Calculations with PBE in Quantum ESPRESSO 7.5 provided the band gap and maximum zone-centre phonon frequency without LO shift for the 6 crystals that contain zinc in the following table.

| crystal | band gap (eV) | max. phonon at Γ, no LO shift (cm⁻¹) |
|---|---|---|
| ZnAu3 (Cu3Au type) | 0.000 | 137.92 |
| Mn3Zn2Al (P4/mmm) | 0.000 | 306.17 |
| HgZnTe2 (P3m1) | 0.000 | 161.98 |
| MgZn2N2 (P-3m1) | 0.180 | 415.16 |
| MgZnHgTe3 (P3m1) | 0.348 | 253.91 |
| MgZn2CdO4 (Cm) | 0.815 | 532.52 |

- Of all entries, MgZn2CdO4 has the highest maximum zone-centre phonon frequency without LO shift (532.52 cm⁻¹) and ZnAu3 the lowest (137.92 cm⁻¹).
- Where the maximum zone-centre phonon frequency without LO shift is higher, the band gap is in most cases larger too.
- For Mn3Zn2Al and MgZnHgTe3, the tendency is reversed. Although Mn3Zn2Al has the higher maximum zone-centre phonon frequency without LO shift (306.17 cm⁻¹ against 253.91 cm⁻¹), its band gap of 0.000 eV is smaller than that of MgZnHgTe3, 0.348 eV.